Listed here are 10 gallium-doped crystals with their distance to the site's neighbours and change in volume per atom. The values come from calculations with SG4, run in VASP.

```
crystal	crystal structure	defect	mean distance to neighbours (Å)	change in volume (%)
In2CdO4	spinel	Ga-doped, cell of 56 atoms	2.037	-1.2
Cu2HgSnS4	I-42m	Ga-doped, cell of 32 atoms	2.294	-1.7
Ca2SiO4	I4/mmm	Ga-doped, cell of 35 atoms	1.932	3.1
Al6InSb7	R3m	Ga-doped, cell of 56 atoms	2.632	-0.7
InPt7	Fm-3m	Ga-doped, cell of 64 atoms	2.752	-0.5
ZnCuAgSiTe4	I-4	Ga-doped, cell of 32 atoms	2.621	0.2
CuSn	NiAs type	Ga-doped, cell of 32 atoms	2.603	-1.3
BeCdGe2P4	I-4	Ga-doped, cell of 40 atoms	2.363	-0.1
FeSi	CsCl type	Ga-doped, cell of 32 atoms	2.415	0.5
Hf2Ge	I4/mcm	Ga-doped, cell of 24 atoms	2.769	0.3
```

The change in volume per atom ranges from -1.7 % for Ga-doped Cu2HgSnS4 to 3.1 % for Ga-doped Ca2SiO4. In this set, the change in volume per atom does not follow the distance to the site's neighbours in any recognizable way. Split by whether they contain silicon, the crystals give mean changes in volume per atom of 1.3 % for the 3 that do and -0.7 % for the others.